Longitudinal speed of sound and shear modulus of crystals that contain tin

Here you will find calculated values of the longitudinal speed of sound and shear modulus for 16 crystals that contain tin. The calculations were done with PET-MAD-S 1.6 in UPET.

| crystal | longitudinal speed of sound (km/s) | shear modulus (GPa) |
|---|---|---|
| SiSn2N4 (P2_1/m) | 6.465 | 47.28 |
| SnNF (half-Heusler) | 5.919 | 62.65 |
| Sn4Te3SeS4 (R3m) | 3.382 | 16.49 |
| Si3Sn (P3m1) | 5.935 | 40.72 |
| Si2Sn2Se7S (P1) | 2.996 | 13.12 |
| CuAgSn (R3m) | 3.625 | 24.83 |
| Si2GeSn (P31m) | 5.341 | 39.93 |
| Si2SnN4 (Pm) | 7.584 | 79.93 |
| ZnSnSbAs (P-4) | 3.964 | 27.83 |
| TiSnS4 (Imma) | 4.788 | 29.45 |
| ZrSi3GeSnN8 (R3m) | 8.681 | 139.39 |
| InAuPtSn (P3m1) | 3.224 | 27.20 |
| HgSnTeS (P4/mmm) | 3.288 | 21.70 |
| BeCuSn2As4 (I-4) | 4.356 | 29.63 |
| ZrPdSn (half-Heusler) | 4.933 | 57.97 |
| Cu2AgSn (Pm) | 3.860 | 29.28 |

Of all crystals in the table, ZrSi3GeSnN8 has the highest longitudinal speed of sound (8.681 km/s) and Si2Sn2Se7S the lowest (2.996 km/s). Crystals with a higher longitudinal speed of sound mostly have a higher shear modulus as well, though not in every case. SiSn2N4 and SnNF go against this tendency. The longitudinal speed of sound of SiSn2N4 (6.465 km/s) is higher than that of SnNF (5.919 km/s), yet its shear modulus (47.28 GPa) is lower than the shear modulus of SnNF (62.65 GPa). For the 4 crystals in the table that contain nitrogen, the longitudinal speed of sound averages 7.162 km/s, while the remaining crystals average 4.141 km/s.

These results do not tell whether every crystal listed can actually be made. Some are known only from calculations.